Crystals of space group P4/mmm compared by band gaps

Here we compare band gaps for 17 crystals of space group P4/mmm. The values come from calculations with HSE06, run in VASP 6.6.1. Before these calculations, the crystal structures had been relaxed with another method, PBE. The mean atomic mass is not a calculated result. It follows from the formula.

| crystal | band gap (eV) | mean atomic mass (u) |
|---|---|---|
| SnPbTe2 | 0.5 | 145.28 |
| RbPbIBr2 | 2.0 | 115.88 |
| Cs2LiAlI6 | 0.8 | 106.11 |
| MgHg3Pb2S6 | 0.0 | 102.74 |
| Yb2SO | 3.2 | 98.54 |
| WMoSe6 | 0.0 | 94.20 |
| SnPbBi2O6 | 0.0 | 83.99 |
| LiCuI2 | 1.1 | 81.07 |
| Ba2SrHf3O9 | 5.1 | 69.45 |
| Ba2Sn3PbO9 | 2.2 | 65.47 |
| RbLaSn2O6 | 2.4 | 55.78 |
| NbP4 | 0.0 | 43.36 |
| Sr2TiRuO6 | 0.0 | 42.02 |
| BaSrH4 | 1.6 | 38.16 |
| NaLaTi2O6 | 3.3 | 35.36 |
| CaCoO2 | 0.0 | 32.75 |
| MgZnO2 | 3.2 | 30.42 |

No clear link between band gap and mean atomic mass appears here. Split the table in two. The 3 crystals that contain barium average 3.0 eV in band gap, the others 1.2 eV.